Using the unnamed code, PBE+D3(BJ) calculations were carried out for 12 crystals of space group P3m1. The table holds their calculated formation energy, density of states near the Fermi level, density and volume per atom.

```
crystal,formation energy (eV/atom),DOS within 0.2 eV of the Fermi level (states/eV per atom),density (g/cm³),volume per atom (Å³)
VBiSe2S2,-0.3073,0.55,6.20,21.5
Zr3TeSe4S,-1.3215,0.17,5.63,24.5
Sn2TeSe3,-0.1531,0.51,6.29,26.5
TaWSe3S,-0.7767,0.44,8.80,19.9
ZrHf2Te3Se3,-1.0815,0.24,7.42,26.6
TaNbSe3S,-0.9174,0.85,7.24,20.8
TiPtTe2Se2,-0.6007,0.38,7.86,23.1
ZrHfTiN3,-1.8278,0.34,9.11,10.9
VReSe2S2,-0.5746,0.90,7.26,17.5
NbMoSeS3,-0.9825,0.46,5.42,18.6
TaReTeS3,-0.6794,0.62,8.66,18.9
Ti3SeS5,-1.3809,0.21,3.84,18.4
```

In this set, the density did not follow the density of states near the Fermi level in any clear way. Across the table, the density ranged from 3.84 g/cm³ for Ti3SeS5 to 9.11 g/cm³ for ZrHfTiN3.